## Calculated density and volume per atom for crystals that contain strontium

Listed here are 16 crystals that contain strontium together with their density and volume per atom, which were obtained from CHGNet 0.3.0+D3(BJ) calculations in the chgnet package. Mean atomic masses were obtained from the formulas and are not outputs of the calculations.

```
crystal,structure,density (g/cm³),mean atomic mass (u),volume per atom (Å³)
BaSrHf2O6,P4/mmm,7.863,68,14.3
SrHfO3,P4/mbm,7.620,63,13.7
SrBrF,P4/nmm,4.722,62,21.9
Sr2SnPbO6,C2/m,6.916,60,14.3
Sr2HfSnO6,P4/m,6.941,57,13.6
Sr2NCl,R-3m,4.137,56,22.5
SrCl2,fluorite,3.124,53,28.1
Sr2NiPtO6,P-3m1,6.776,53,12.9
Sr2HfTiO6,P4/mmm,6.346,50,13.0
Sr2ZrSnO6,P4/mmm,5.664,48,14.1
SrZrO3,I4/mcm,5.348,45,14.1
BaSrTi2O6,Amm2,5.504,42,12.6
BaSrTi2O6,P4/mmm,5.559,42,12.4
Sr2ZrTiO6,P4/mmm,5.130,41,13.3
Sr2NbAlO6,P4/mmm,5.299,39,12.3
SrTiO3,I4/mcm,5.081,37,12.0
```

- In most cases, a higher mean atomic mass goes together with a larger volume per atom.
- Compared with SrCl2, SrHfO3 has a higher mean atomic mass (63 u vs. 53 u) and still a smaller volume per atom (13.7 Å³ vs. 28.1 Å³), contrary to the trend.
- For Sr2HfSnO6 and Sr2NCl, the mean atomic mass is nearly identical (57 u and 56 u), whereas the volume per atom differs markedly (13.6 Å³ and 22.5 Å³).
- Averaged over the 13 entries that contain oxygen, the volume per atom is 13.3 Å³, whereas the remaining crystals average 24.2 Å³.